The table below lists 10 crystals of space group P3m1 that contain nitrogen with their minimum direct gap, density and effective electron mass. All values were calculated with PBEsol in the unnamed code.

```
crystal,minimum direct gap (eV),density (g/cm³),electron mass (mₑ)
YGaInN3,1.41,7.22,0.15
YAlInN3,1.91,6.43,0.43
YAl3In2N6,1.59,6.25,0.44
InBN2,0.81,6.15,0.18
AlGa5N6,2.11,5.67,0.19
Y3Ga2InN6,0.93,5.48,0.19
Al3GaIn2N6,0.76,5.26,0.17
YAl2Ga3N6,2.12,5.02,0.24
YAlAsN,2.15,4.25,0.83
YAlBN3,2.11,4.20,0.27
```

If you compare pairs of crystals, the one with the larger effective electron mass mostly also has the larger minimum direct gap. Not every pair follows this. For YAl3In2N6 the effective electron mass is 0.44 mₑ and the minimum direct gap is 1.59 eV. For YAl2Ga3N6 they are 0.24 mₑ and 2.12 eV. So the larger effective electron mass here comes with the smaller minimum direct gap. YAlAsN comes out on top in minimum direct gap, at 2.15 eV, while Al3GaIn2N6 sits at the bottom with 0.76 eV.